The table below lists the work function, surface energy and mean nearest-neighbour distance of 10 films with (10-10) faces, all calculated with PBE in GPAW.

```
crystal          crystal structure    film  work function (eV)  surface energy (J/m²)  mean nearest-neighbour distance (Å)
Fe2Ni(10-10)                 P-3m1   3.5 Å                4.12                  2.218                                2.323
TlMo3Te3(10-10)             P6_3/m   8.4 Å                3.61                  0.076                                2.827
NbMnAs2(10-10)               P-3m1   9.3 Å                4.74                  1.046                                2.505
Li5Bi(10-10)                   R32   9.1 Å                2.94                  0.385                                2.813
FeSi(10-10)              NiAs type   4.8 Å                4.51                  1.576                                2.309
NbC(10-10)                P6_3/mmc   6.4 Å                3.89                  1.999                                2.095
HfTa2C3(10-10)               P-3m1   5.5 Å                4.53                  3.716                                2.048
Pt2B(10-10)               P6_3/mmc  10.2 Å                5.26                  1.130                                2.151
Al(10-10)                      hcp  12.4 Å                4.05                  0.844                                2.810
GaSe(10-10)              NiAs type   9.9 Å                4.83                  0.277                                2.696
```

As a rule, a higher surface energy tends to come with a smaller mean nearest-neighbour distance in this table, though not in every case. A departure from this is found for Fe2Ni(10-10) and Pt2B(10-10). Although the surface energy of Fe2Ni(10-10) is higher (2.218 J/m² versus 1.130 J/m²), its mean nearest-neighbour distance is larger (2.323 Å versus 2.151 Å). The mean nearest-neighbour distance ranges from 2.048 Å for HfTa2C3(10-10) up to 2.827 Å for TlMo3Te3(10-10).